**Young's modulus, Debye temperature and density of crystals of space group Pm-3m**

CP2K was used with PBE to calculate Young's modulus, Debye temperature and density. The calculations cover 11 crystals of space group Pm-3m. The table below gives the results.

```
crystal,Young's modulus (GPa),elastic Debye temperature (K),density (g/cm³)
Sc3AlSi,98.65,448.21,2.564
RhRu3N,353.42,503.31,10.895
Ti3TlN,101.12,290.82,8.010
Sr4TeSe3,64.08,248.03,4.455
Pb4Se3S,70.70,204.77,7.655
La3PbC,96.08,248.68,7.204
Na3AuO,50.00,252.29,4.747
Na4Br3Cl,30.91,231.09,2.875
Hf3TiN4,414.48,552.74,11.929
Sr4Te3Se,58.09,224.45,4.643
Sc3TlN,188.61,435.21,6.550
```

The density is highest for Hf3TiN4 (11.929 g/cm³) and lowest for Sc3AlSi (2.564 g/cm³). Crystals with a higher Young's modulus mostly have a higher density as well. Sc3AlSi and Na3AuO are an example of an exception. Although the Young's modulus of Sc3AlSi is higher, at 98.65 GPa against 50.00 GPa, its density is lower, at 2.564 g/cm³ against 4.747 g/cm³. Another exception is Sc3TlN compared with Pb4Se3S. Sc3TlN has the higher Young's modulus, at 188.61 GPa against 70.70 GPa. Its density is nonetheless lower, at 6.550 g/cm³ against 7.655 g/cm³.